Listed: 16 films with (111) faces, with their surface energy and work function from PBE calculations in GPAW 26.7.0.

| crystal | crystal structure | film | surface energy (J/m²) | work function (eV) |
|---|---|---|---|---|
| Cs2WCl6(111) | Fm-3m | 12.2 Å | 0.1 | 3.844 |
| K(111) | bcc | 21.2 Å | 0.1 | 2.201 |
| Sr3Ca(111) | Cu3Au type | 13.6 Å | 0.4 | 2.653 |
| Mg2Pb(111) | antifluorite | 12.0 Å | 0.4 | 3.380 |
| PtSn2(111) | fluorite | 11.3 Å | 0.5 | 4.127 |
| Ga2Au(111) | antifluorite | 7.2 Å | 0.6 | 4.064 |
| LaIn3(111) | Cu3Au type | 11.1 Å | 0.7 | 3.571 |
| LiAl3(111) | Cu3Au type | 7.0 Å | 0.8 | 3.993 |
| Ag3Au(111) | Cu3Au type | 7.2 Å | 0.8 | 4.691 |
| Ag2Ru(111) | antifluorite | 7.2 Å | 0.8 | 4.745 |
| NiCu2(111) | fluorite | 9.5 Å | 1.0 | 5.068 |
| TiH2(111) | fluorite | 15.3 Å | 1.3 | 4.136 |
| Ru(111) | fcc | 11.0 Å | 2.3 | 4.911 |
| TaCo3(111) | Cu3Au type | 4.2 Å | 2.6 | 4.744 |
| TaIr3(111) | Cu3Au type | 6.8 Å | 2.7 | 5.180 |
| Ta(111) | bcc | 10.5 Å | 2.7 | 3.818 |

- In most cases, the crystal with the higher surface energy also has the larger work function.
- Counterexample: Ta(111) and Ag2Ru(111). Surface energy: 2.7 J/m² and 0.8 J/m². Work function: 3.818 eV and 4.745 eV. So Ta(111) has the higher surface energy and yet the smaller work function.
- Average surface energy of the 3 crystals that contain tantalum: 2.7 J/m². Of the others: 0.8 J/m².